**Change in volume per atom and distance to the site's neighbours across point defects in crystals that contain arsenic**

We ran PET-OMAD-S in UPET on 9 point defects in crystals that contain arsenic. What came out is the change in volume per atom and distance to the site's neighbours you see in the table.

| crystal | crystal structure | defect | change in volume (%) | mean distance to neighbours (Å) |
|---|---|---|---|---|
| B3Sb2As | P3m1 | 12.5% C | -7.4 | 1.695 |
| CdGeAs2 | I-42d | B-doped, cell of 32 atoms | -3.4 | 2.119 |
| Al5GaAs6 | P3m1 | 20% Si | -0.8 | 2.401 |
| ZrAs2 | Pnma | P-doped, cell of 24 atoms | -0.7 | 2.811 |
| TaNb3As2P2 | Cm | 16.7% S | -0.3 | 2.525 |
| AlGaSbAs | P3m1 | Cd-doped, cell of 48 atoms | 0.6 | 2.688 |
| MoAs2 | C2/m | 8.33% Ta | 0.6 | 2.799 |
| ZrAs | P6_3/mmc | Sn-doped, cell of 32 atoms | 1.2 | 2.891 |
| BaZnAsF | P4/nmm | 25% Te | 4.5 | 2.805 |

Now compare the change in volume per atom with the distance to the site's neighbours. A larger change in volume per atom mostly comes with a larger distance to the site's neighbours. But look at Cd-doped AlGaSbAs and P-doped ZrAs2. Cd-doped AlGaSbAs has the larger change in volume per atom, 0.6 % against -0.7 %. Yet its distance to the site's neighbours is smaller: 2.688 Å against 2.811 Å.